PET-OMat-S calculations in UPET supplied the density and mean nearest-neighbour distance of the 7 crystals of space group Cmc2_1 in the following table. The mean atomic mass is fixed by the composition and is not an outcome of the calculations.

```
crystal   mean atomic mass (u)  density (g/cm³)  mean nearest-neighbour distance (Å)
Ti2N2O                      28            2.804                                 1.86
Mg3Se2S                     44            2.845                                 2.51
MgCd2S3                     58            3.808                                 2.50
YAl2N3                      31            4.055                                 1.96
MgCd2Se3                    81            4.659                                 2.63
MgCd2Te3                   105            4.898                                 2.84
La2Ti2O7                    44            5.625                                 1.98
```

The mean nearest-neighbour distance ranges from 1.86 Å for Ti2N2O to 2.84 Å for MgCd2Te3. The mean atomic mass and the mean nearest-neighbour distance broadly go together: crystals whose mean atomic mass is higher mostly have a larger mean nearest-neighbour distance. A departure from this is found for MgCd2S3 and Mg3Se2S. Although the mean atomic mass of MgCd2S3 is higher (58 u versus 44 u), its mean nearest-neighbour distance is smaller (2.50 Å versus 2.51 Å).